For 8 crystals that contain sulfur, the c/a ratio and band gap were determined by calculation. The method was PBEsol and the code was the unnamed code.

| crystal | structure | c/a | band gap (eV) |
|---|---|---|---|
| PbS | P6_3/mmc | 1.195 | 1.3 |
| TiS2 | CdI2 type | 1.619 | 0.0 |
| PtS | P4_2/mmc | 1.746 | 0.5 |
| BeS | P6_422 | 2.262 | 2.5 |
| GeS2 | 2H-MoS2 type | 3.072 | 0.0 |
| MoS2 | 2H-MoS2 type | 3.766 | 0.5 |
| RuS2 | CdCl2 type | 4.823 | 0.0 |
| ZnS | R3m | 7.374 | 2.1 |

Of the crystals considered, ZnS has the largest c/a ratio, at 7.374, whereas PbS has the smallest, at 1.195. Comparison of the band gap with the c/a ratio reveals no consistent trend across these crystals.